# Band gaps of crystals of three elements

Listed below are 15 crystals of three elements with their band gaps, as computed with PBE+D3(BJ) in VASP 6.6.1. The structures used here had been relaxed previously with a separate method, PBE. Values of the mean atomic mass were not calculated but follow from the composition stated in the formula.

| crystal | mean atomic mass (u) | band gap (eV) |
|---|---|---|
| HgPbTe2 (P-4m2) | 166 | 0.0 |
| InAu2Sb (P2_1/m) | 158 | 0.0 |
| Hg4SeS3 (P3m1) | 122 | 0.0 |
| Ge2SnPb (R3m) | 118 | 0.0 |
| CuAg3I4 (R-3m) | 112 | 0.3 |
| Cu2AgSb (P3m1) | 89 | 0.0 |
| KSbSe2 (P2/c) | 80 | 1.1 |
| Bi2SiO5 (Cmc2_1) | 66 | 2.7 |
| LaSO (Cmce) | 62 | 1.5 |
| GeSn5N8 (Pm) | 56 | 0.2 |
| BaSrAl8 (C2/m) | 44 | 0.0 |
| Ge2N2O (Cmc2_1) | 38 | 2.5 |
| Ge2N2O (Imm2) | 38 | 2.4 |
| Mg2Zn3O5 (Imm2) | 32 | 1.5 |
| SiGeO4 (C222_1) | 27 | 4.0 |

The 6 crystals in the table that contain oxygen differ in mean band gap from the others: 2.4 eV compared with 0.2 eV. A higher mean atomic mass tends to accompany a smaller band gap, though not in every case. CuAg3I4 departs from this tendency: its mean atomic mass is higher than that of BaSrAl8 (112 u against 44 u), yet its band gap is larger (0.3 eV against 0.0 eV). In addition, Bi2SiO5 has a higher mean atomic mass than Mg2Zn3O5 (66 u and 32 u, respectively) but a larger band gap (2.7 eV and 1.5 eV, respectively), which constitutes a further exception.